Crystals that contain indium: effective electron mass, band gap, effective hole mass and volume per atom

This brief covers 6 crystals that contain indium. Their effective electron mass, band gap, effective hole mass and volume per atom, as listed in the table, were calculated with r2SCAN+D3(BJ) in VASP.

```
crystal            electron mass (mₑ)  band gap (eV)  hole mass (mₑ)  volume per atom (Å³)
In8Te4Se3S (P3m1)                 0.1            0.4            0.16                  32.3
In3TeSeS (Cm)                     0.2            0.9            0.29                  31.2
In4TeSeS2 (Cm)                    0.2            1.0            0.31                  29.9
AlIn2As2P (I-4m2)                 0.1            1.2            0.18                  25.2
Ga2In2SeS3 (Cm)                   0.2            1.4            0.37                  24.7
In2Ge2O7 (Fd-3m)                  0.2            2.1            1.87                  10.5
```

Sorted by band gap, the crystals fall in exactly the reverse of their order by volume per atom. Separating the table into the 3 crystals that contain tellurium and the rest gives mean values of volume per atom of 31.1 Å³ and 20.1 Å³, respectively.